For 10 crystals of space group P2/m that contain carbon, the lattice parameter b and lattice parameter a were computed with VASP using PBE. The values are collected in the table below.

```
crystal       b (Å)  a (Å)
Si3C           3.41  5.847
Hf2VC3         3.19  5.506
Ta5NbV2C8      3.13  6.236
Zr3Ti3V2C4N4   3.12  5.401
ZrTi2VC2N2     3.08  5.329
TaVC2          3.07  5.324
V11MnB6C2      3.01  5.636
InAgB4C4       2.80  4.717
GaAgB4C4       2.78  4.729
Li3HgB4C4      2.76  4.747
```

Within this set, Ta5NbV2C8 shows the largest lattice parameter a and InAgB4C4 the smallest. Crystals with a larger lattice parameter b tend to have a larger lattice parameter a as well.

Counter to this trend, the lattice parameter b of Zr3Ti3V2C4N4 (3.12 Å) is larger than that of V11MnB6C2 (3.01 Å), and yet the lattice parameter a of Zr3Ti3V2C4N4 (5.401 Å) is smaller than that of V11MnB6C2 (5.636 Å). A further exception is provided by InAgB4C4 and Li3HgB4C4. Although InAgB4C4 has the larger lattice parameter b (2.80 Å against 2.76 Å), its lattice parameter a is smaller than that of Li3HgB4C4 (4.717 Å against 4.747 Å).